Each row of the table is one of 8 crystals that contain silicon, with its minimum optical phonon frequency, shear modulus and mean nearest-neighbour distance as obtained from PBE calculations in the unnamed plane-wave code.

```
crystal	min. optical phonon at Γ (cm⁻¹)	shear modulus (GPa)	mean nearest-neighbour distance (Å)
K2SiPbTe4 (C2/m)	34.4	10.3	3.04
BaSrSi4 (P-3m1)	81.4	36.0	2.71
ZrSiN2O (P2_1)	119.8	39.0	1.76
HfWSiC (Pmmm)	-202.5	64.2	2.41
NbSiC2 (P6_3mc)	84.2	93.7	1.97
ZrSi2 (Fddd)	160.5	98.4	2.66
VCoSi (half-Heusler)	295.0	105.6	2.35
WMoSi4 (Cmmm)	173.2	185.1	2.61
```

At 185.1 GPa, the shear modulus of WMoSi4 is the highest in this set, while K2SiPbTe4 has the lowest shear modulus, 10.3 GPa. The shear modulus mostly follows the minimum optical phonon frequency, so that a higher minimum optical phonon frequency tends to come with a higher shear modulus. This does not hold for BaSrSi4 and HfWSiC. Although BaSrSi4 has the higher minimum optical phonon frequency of the two (81.4 cm⁻¹ against -202.5 cm⁻¹), its shear modulus is lower, at 36.0 GPa against 64.2 GPa.

In the phonon table, a negative frequency stands for an imaginary one. An imaginary frequency means that the structure is not stable in this form.